# Band gap, ionisation energy and electron affinity across films that contain chlorine

Table of band gap, ionisation energy and electron affinity for 10 films that contain chlorine. The calculations were done in CP2K with LDA. All geometries had been relaxed with PBEsol before this step.

| crystal | crystal structure | film | band gap (eV) | ionisation energy (eV) | electron affinity (eV) |
|---|---|---|---|---|---|
| Ca2SbCl(11-20) | P3m1 | 4.6 Å | 1.3 | 4.41 | 3.073 |
| Cu2BrCl(010) | Pmc2_1 | 19.8 Å | 0.7 | 5.18 | 4.483 |
| NaAgCl2(110) | P4/mmm | 8.3 Å | 1.1 | 5.28 | 4.157 |
| Al2Ga2AsP2Cl3(100) | – | 10 Å, As at the surface | 1.2 | 5.47 | 4.256 |
| RbCl(001) | rock salt | 19.6 Å | 4.5 | 6.22 | 1.702 |
| KTlCl2(10-10) | P-3m1 | 7.5 Å | 3.5 | 6.34 | 2.810 |
| K3Na2Cl5(010) | Immm | 12.1 Å | 4.8 | 6.52 | 1.745 |
| Al2Ga2P2NCl3(100) | – | 10 Å, N at the surface | 2.0 | 6.64 | 4.630 |
| CsHClF(010) | Ima2 | 10.3 Å | 4.7 | 6.71 | 2.045 |
| Rb2TiCl6(111) | Fm-3m | 22.8 Å | 2.0 | 6.79 | 4.753 |

There is a general tendency for a larger band gap to come with a smaller electron affinity. Not every pair follows it. For Rb2TiCl6(111) the band gap is 2.0 eV and for NaAgCl2(110) it is 1.1 eV, but the electron affinity of Rb2TiCl6(111) (4.753 eV) is larger than that of NaAgCl2(110) (4.157 eV). K3Na2Cl5(010) comes out with the largest band gap, 4.8 eV. The smallest band gap belongs to Cu2BrCl(010), at 0.7 eV.